### The formation energy, volume per atom and density of crystals that contain germanium

We calculated the formation energy, volume per atom and density of 10 crystals that contain germanium. The calculations used r2SCAN+rVV10 and were run in VASP 6.6.1. The calculations do not give the mean atomic mass. It is derived from the formula of each crystal. Not every crystal here is known to exist. Some are only hypothetical, and the calculations cannot tell which can be made.

| crystal | formation energy (eV/atom) | volume per atom (Å³) | mean atomic mass (u) | density (g/cm³) |
|---|---|---|---|---|
| Si7GeC6 (R3m) | -0.1423 | 11.98 | 24.38 | 3.38 |
| ZrSi3GeSnN8 (Pm) | -0.7991 | 12.35 | 34.21 | 4.60 |
| GeSnTeSe (P-6m2) | -0.1341 | 34.32 | 99.48 | 4.81 |
| Mg2Ge2Te3Se3 (Cm) | -0.4274 | 26.79 | 81.36 | 5.04 |
| Si4Ge4Sn3C3 (R3m) | 0.4129 | 18.29 | 56.79 | 5.16 |
| MgGeSn4O6 (Pmm2) | -1.5741 | 16.54 | 55.65 | 5.59 |
| ScGe2SbTe5 (R3m) | -0.4328 | 29.83 | 105.55 | 5.88 |
| GeSnSb2Te5 (R3m) | -0.1319 | 31.81 | 119.21 | 6.22 |
| GaGe2BiTe5 (P3m1) | -0.1301 | 28.85 | 118.00 | 6.79 |
| Ta2Si3Ge (Amm2) | -0.3199 | 14.88 | 86.46 | 9.65 |

As a tendency, the volume per atom is larger in crystals whose mean atomic mass is higher. GaGe2BiTe5 and GeSnTeSe go against this. GaGe2BiTe5 has a higher mean atomic mass (118.00 u against 99.48 u), yet its volume per atom is smaller (28.85 Å³ against 34.32 Å³).